# Results for crystals of four elements: density of states near the Fermi level, degree of spin polarisation near the Fermi level and maximum atomic spin moment

The following table covers 13 crystals of four elements. It shows their calculated density of states near the Fermi level, degree of spin polarisation near the Fermi level and maximum atomic spin moment, obtained with optB88-vdW in SIESTA 5.4.2. These results rest on structures relaxed with PBE+D3(BJ), which is another method than the one used here. The mean atomic mass is not a calculated result. It follows directly from the formula of each crystal.

| crystal | mean atomic mass (u) | DOS within 0.2 eV of the Fermi level (states/eV per atom) | degree of spin polarisation (%) | max. spin moment of an atom (μB) |
|---|---|---|---|---|
| Al2CuSiO6 (P-3m1) | 24.16 | 0.299 | 96 | 0.62 |
| VPtSe2S2 (C2/m) | 78.01 | 0.391 | 66 | 1.24 |
| HfVPtTe6 (P3m1) | 132.23 | 0.499 | 52 | 1.86 |
| VMoSe2S2 (P-6m2) | 61.49 | 0.390 | 48 | 0.69 |
| VWSe2S2 (P-6m2) | 76.14 | 0.396 | 47 | 0.71 |
| ZrHfVTe6 (P3m1) | 120.70 | 0.490 | 44 | 1.59 |
| HfVSnTe6 (P3m1) | 123.75 | 0.594 | 44 | 1.78 |
| HfTiVTe6 (P3m1) | 115.88 | 0.513 | 40 | 1.52 |
| VWSeS3 (P3m1) | 68.32 | 0.386 | 38 | 0.57 |
| HfTaVSe6 (P3m1) | 98.25 | 0.454 | 38 | 1.26 |
| HfTaVTe6 (P3m1) | 130.66 | 0.613 | 36 | 1.55 |
| VInSe2S2 (P-6m2) | 64.64 | 0.663 | 35 | 0.60 |
| VInTe2Se2 (P-6m2) | 96.48 | 0.590 | 4 | 1.32 |

- The largest maximum atomic spin moment in this set belongs to HfVPtTe6, and the smallest maximum atomic spin moment belongs to VWSeS3. Their values are 1.86 μB and 0.57 μB.
- For most crystals here, the mean atomic mass and the maximum atomic spin moment change in the same direction. A higher mean atomic mass usually comes with a larger maximum atomic spin moment.
- Not every pair fits. Compare VWSeS3 (mean atomic mass 68.32 u, maximum atomic spin moment 0.57 μB) with Al2CuSiO6 (mean atomic mass 24.16 u, maximum atomic spin moment 0.62 μB). The mean atomic mass is higher for VWSeS3, and yet the maximum atomic spin moment is smaller.
- For the maximum atomic spin moment, a mean of 1.60 μB holds for the 6 crystals that contain tellurium, and a mean of 0.81 μB for the others.